Calculated band gap and effective electron mass for crystals of space group R-3m that contain nitrogen

Here are 6 crystals of space group R-3m that contain nitrogen together with their band gap and effective electron mass. These values are calculated, not measured: the method is PBEsol, and the program is FLEUR. All crystal structures were first relaxed with PBE, and the calculations were then done on those structures. Note the difference in kind here: the mean atomic mass comes from the formula alone, not from the calculations.

| crystal | band gap (eV) | mean atomic mass (u) | electron mass (mₑ) |
|---|---|---|---|
| YInN2 | 1.4 | 57.94 | 0.17 |
| Sr2NF | 1.4 | 52.06 | 0.31 |
| Sc2Ga2InN5 | 0.9 | 41.42 | 0.33 |
| Sc3InN4 | 0.6 | 38.21 | 0.42 |
| Si5PbN8 | 0.9 | 32.83 | 0.28 |
| Sc3GaN4 | 0.5 | 32.58 | 0.34 |

Splitting the table helps here. The 3 crystals that contain scandium average 0.7 eV in band gap, while the rest average 1.2 eV. Now compare band gap with mean atomic mass. On the whole, the crystals with a larger band gap are also the ones whose mean atomic mass is higher. A departure from this is found for Si5PbN8 and Sc3InN4. Although the band gap of Si5PbN8 is larger (0.9 eV versus 0.6 eV), its mean atomic mass is lower (32.83 u versus 38.21 u).